## Effective electron mass, maximum zone-centre phonon frequency without LO shift and formation energy across a set of crystals that contain calcium

For this exercise we calculated the effective electron mass, maximum zone-centre phonon frequency without LO shift and formation energy of 9 crystals that contain calcium with PBEsol, using SIESTA 5.4.2, and collected the results in the table. No calculation is behind the mean atomic mass. The formula of each crystal determines it.

```
crystal    structure  electron mass (mₑ)  mean atomic mass (u)  max. phonon at Γ, no LO shift (cm⁻¹)  formation energy (eV/atom)
CaZnO2         P-4m2                0.25                 34.36                                   499                       −2.33
Ca2PCl          R-3m                0.48                 36.65                                   273                       −1.80
CaZrSO2       P4/mmm                0.42                 39.07                                   526                       −2.74
Sr2CaO3        P-3m1                0.50                 43.89                                   474                       −3.05
SrCaNCl          R3m                0.61                 44.29                                   417                       −1.80
Ca2ZrHfO6     P4/mmm                0.49                 44.59                                   842                       −3.38
CaHfSO2       P4/mmm                0.40                 56.53                                   563                       −2.82
Ca3Te2Se       P-6m2                0.50                 75.73                                   259                       −1.76
CaZnCdSe3       P3m1                0.12                 75.80                                   264                       −0.90
```

Of the crystals in the table, Ca2ZrHfO6 has the highest maximum zone-centre phonon frequency without LO shift, 842 cm⁻¹, and Ca3Te2Se has the lowest, 259 cm⁻¹. Compare the maximum zone-centre phonon frequency without LO shift with the formation energy: where the first is higher, the second is usually lower. CaZrSO2 and Sr2CaO3 go against this. The maximum zone-centre phonon frequency without LO shift is higher for CaZrSO2 (526 cm⁻¹) than for Sr2CaO3 (474 cm⁻¹), whereas the formation energy of CaZrSO2, −2.74 eV/atom, is higher than that of Sr2CaO3, −3.05 eV/atom.